### Computed distance to the site's neighbours, substitution energy and change in volume per atom for point defects in crystals that contain oxygen

Listed below are 11 point defects in crystals that contain oxygen together with their distance to the site's neighbours, substitution energy and change in volume per atom. These values were obtained from SevenNet-l3i5 calculations in SevenNet.

| crystal | crystal structure | defect | mean distance to neighbours (Å) | substitution energy (eV) | change in volume (%) |
|---|---|---|---|---|---|
| Ag2O | Pn-3m | F-doped, cell of 24 atoms | 2.223 | −0.359 | 2.242 |
| YBiO4 | I4_1/amd | Lu-doped, cell of 24 atoms | 2.364 | −0.098 | −1.440 |
| Ga2CO | R3m | F-doped, cell of 28 atoms | 2.338 | 0.432 | 2.658 |
| GaHO2 | Pmn2_1 | Sn-doped, cell of 32 atoms | 2.196 | 1.888 | 5.370 |
| MgAlGaO4 | Imma | Zn-doped, cell of 28 atoms | 1.989 | 2.430 | 0.014 |
| Sr4SnO6 | R-3c | Bi-doped, cell of 44 atoms | 2.262 | 2.502 | 1.718 |
| CaRuO3 | P6_322 | Na-doped, cell of 30 atoms | 2.454 | 3.247 | 0.665 |
| Mg2ZnCdO4 | P3m1 | P-doped, cell of 32 atoms | 2.325 | 3.431 | 2.924 |
| InGaZnO4 | R3m | N-doped, cell of 28 atoms | 1.999 | 4.337 | 0.320 |
| Ga2O3 | C2/m | N-doped, cell of 30 atoms | 1.975 | 4.721 | 0.499 |
| Li3AsO4 | Pmn2_1 | N-doped, cell of 32 atoms | 1.803 | 5.053 | 0.660 |

The change in volume per atom ranges from −1.440 % for Lu-doped YBiO4 to 5.370 % for Sn-doped GaHO2. Within this set of crystals, the change in volume per atom shows no evident dependence on the distance to the site's neighbours. The distance to the site's neighbours is nearly the same for Lu-doped YBiO4 and F-doped Ga2CO (2.364 Å and 2.338 Å), but their changes in volume per atom differ clearly, at −1.440 % and 2.658 %.

The defects are neutral, and their energies refer to atoms exchanged with the pure elements.